This table holds calculated formation energy, density and Grüneisen parameter for 12 crystals of space group Im-3m. The method was PBEsol, and the program was VASP.

| crystal | formation energy (eV/atom) | density (g/cm³) | Grüneisen parameter at 300 K |
|---|---|---|---|
| YSc3Ag4 | -0.29 | 6.705 | 1.83 |
| Sc4CuRu3 | -0.48 | 7.088 | 1.70 |
| Sc4AgRh3 | -0.78 | 7.323 | 1.85 |
| Y4Cd3Hg | -0.44 | 7.438 | 1.54 |
| Al4NiRh3 | -0.96 | 7.663 | 1.98 |
| ZnAl3Rh4 | -0.96 | 8.835 | 1.92 |
| Al4Rh3Ir | -1.06 | 9.578 | 1.97 |
| Nb7Au | -0.07 | 10.194 | 1.87 |
| Y4CuIr3 | -0.66 | 10.598 | 1.72 |
| Al4NiPt3 | -0.87 | 11.326 | 3.11 |
| RuOs3Si4 | -0.49 | 12.912 | 2.28 |
| ScAl3Ir4 | -0.96 | 13.227 | 2.02 |

In most cases, where the density is higher, the Grüneisen parameter is larger. Not all pairs follow the trend. Y4CuIr3 has a higher density than Al4NiRh3 (10.598 g/cm³ vs. 7.663 g/cm³). Its Grüneisen parameter is smaller, though: 1.72 vs. 1.98. Of all entries, Al4NiPt3 shows the largest Grüneisen parameter, 3.11. At the other end is Y4Cd3Hg, with 1.54.